Listed are 11 bismuth-doped crystals with their distance to the site's neighbours and maximum gap near the Fermi level, all computed at the r2SCAN level in the unnamed code.

```
crystal     crystal structure                             defect  mean distance to neighbours (Å)  max. gap near the Fermi level (eV)
BaTe                rock salt         Bi-doped, cell of 32 atoms                           3.5739                                1.38
MgPbTeSe                  R3m         Bi-doped, cell of 28 atoms                           3.1403                                0.77
Hf2TiSe4S2                  –  Bi-doped, sheet, cell of 27 atoms                           3.0721                                0.29
WTeSe                       –  Bi-doped, sheet, cell of 36 atoms                           2.9268                                0.27
Si                       Cmcm         Bi-doped, cell of 60 atoms                           2.6612                                0.45
Ag2GeS3                Cmc2_1         Bi-doped, cell of 36 atoms                           2.6487                                0.97
CaAl2O4                P2_1/m         Bi-doped, cell of 28 atoms                           2.6005                                2.50
CaSnO3                    R-3         Bi-doped, cell of 40 atoms                           2.2401                                1.68
SrSnB2O6                  R-3         Bi-doped, cell of 40 atoms                           2.2216                                3.00
MgGeN2                 Pna2_1         Bi-doped, cell of 32 atoms                           2.1999                                1.41
MgRhF6                    R-3         Bi-doped, cell of 32 atoms                           2.1215                                1.71
```

Bi-doped BaTe has the largest distance to the site's neighbours in the table (3.5739 Å), Bi-doped MgRhF6 the smallest distance to the site's neighbours (2.1215 Å). Distance to the site's neighbours and maximum gap near the Fermi level tend to run opposite ways: a larger distance to the site's neighbours mostly means a smaller maximum gap near the Fermi level. The tendency fails for Bi-doped BaTe compared with Bi-doped WTeSe: distance to the site's neighbours 3.5739 Å against 2.9268 Å, yet maximum gap near the Fermi level 1.38 eV against 0.27 eV, so its maximum gap near the Fermi level is larger despite its larger distance to the site's neighbours.